Calculated change in volume per atom, density of states near the Fermi level and distance to the site's neighbours for 7 point defects in crystals that contain copper are tabulated here. Method: LDA, program: SIESTA.

\begin{tabular}{lrrrrr}
\hline
crystal & crystal structure & defect & change in volume (\%) & DOS within 0.4 eV of the Fermi level (states/eV per atom) & mean distance to neighbours (Å) \\
\hline
Cu3SbS4 & I-42m & 8.33\% Zn & 1.355 & 0.32 & 2.33 \\
CaLiCu4 & Cmmm & 25\% Zr, +0.5\% biaxial strain in the (100) plane & -0.943 & 0.49 & 3.10 \\
Cu3Se2 & P-42\_1m & 25\% Cl & -0.249 & 0.47 & 2.50 \\
CoCu5 & P-3m1 & 20\% Pd & 6.951 & 0.64 & 2.57 \\
Li2CuSn & F-43m & 12.5\% Ni & -0.680 & 0.27 & 2.62 \\
CuAg5Sn2 & P2\_1/m & 25\% Bi & 2.401 & 0.25 & 2.98 \\
CuPd2Sn & Pmmm & 12.5\% Au & 1.615 & 0.45 & 2.82 \\
\hline
\end{tabular}

Knowing the distance to the site's neighbours of a crystal here says little about its density of states near the Fermi level. Of all entries, CoCu5 with 20% Pd has the highest density of states near the Fermi level at 0.64 states/eV per atom, while CuAg5Sn2 with 25% Bi has the lowest at 0.25 states/eV per atom. Crystals that contain tin, 3 in all, show a mean density of states near the Fermi level of 0.32 states/eV per atom. For the others the mean is 0.48 states/eV per atom.